The table lists density of states near the Fermi level and volume per atom for 18 crystals of space group R-3m. All values were calculated with PBE in CP2K 2026.2.

| crystal | DOS within 0.2 eV of the Fermi level (states/eV per atom) | volume per atom (Å³) |
|---|---|---|
| NiCu | 1.10 | 11.4 |
| ZrNbO4 | 0.95 | 10.9 |
| K | 0.81 | 76.0 |
| TaAl | 0.63 | 17.3 |
| Ta2C | 0.61 | 13.9 |
| TiCrC2 | 0.50 | 9.2 |
| PdBi | 0.48 | 23.2 |
| Ni3Cu3Si2 | 0.42 | 11.5 |
| Al4Te3 | 0.40 | 24.9 |
| NbW4 | 0.40 | 16.4 |
| Sr2N | 0.33 | 30.5 |
| ZrWC2 | 0.29 | 11.6 |
| LiAu4 | 0.28 | 17.1 |
| Al2Cu3Ag3 | 0.28 | 15.0 |
| Hf2CO | 0.26 | 12.2 |
| Zr4WC5 | 0.23 | 12.3 |
| MgZrAs2 | 0.20 | 21.4 |
| Ga2CO | 0.14 | 10.7 |

K has the largest volume per atom in the table: 76.0 Å³. TiCrC2 has the smallest: 9.2 Å³. Knowing the density of states near the Fermi level of a crystal here says little about its volume per atom.